# Results for bulk modulus, maximum zone-centre phonon frequency without LO shift and volume per atom of crystals that contain sulfur

For 8 crystals that contain sulfur, the bulk modulus, maximum zone-centre phonon frequency without LO shift and volume per atom were calculated with SevenNet-l3i5 in SevenNet, and the results are collected in the following table.

| crystal | structure | bulk modulus (GPa) | max. phonon at Γ, no LO shift (cm⁻¹) | volume per atom (Å³) |
|---|---|---|---|---|
| Pb2SeS | C2/m | 48.7 | 191.5 | 28.56 |
| Mg3Zn2Se2S3 | R3m | 55.5 | 369.6 | 23.39 |
| Al3GaIn4S12 | R3 | 79.0 | 345.8 | 20.26 |
| Ti2FeS4 | spinel | 99.2 | 410.9 | 17.89 |
| Sr2MgB2S6 | C2/m | 39.2 | 864.9 | 21.42 |
| Nb4BPS2 | P-3m1 | 144.7 | 569.9 | 15.29 |
| ScGa2InS6 | P-3m1 | 74.4 | 345.6 | 21.37 |
| MnCd4S5 | P3m1 | 55.0 | 296.5 | 25.41 |

Among the crystals listed, Pb2SeS has the largest volume per atom, at 28.56 Å³, whereas the smallest volume per atom, 15.29 Å³, belongs to Nb4BPS2. The bulk modulus and the volume per atom are broadly related in the opposite sense, a higher bulk modulus usually going with a smaller volume per atom. Comparison of MnCd4S5 with Sr2MgB2S6 shows a departure from this pattern. The bulk modulus of MnCd4S5 is higher (55.0 GPa compared with 39.2 GPa), whereas its volume per atom is larger (25.41 Å³ compared with 21.42 Å³).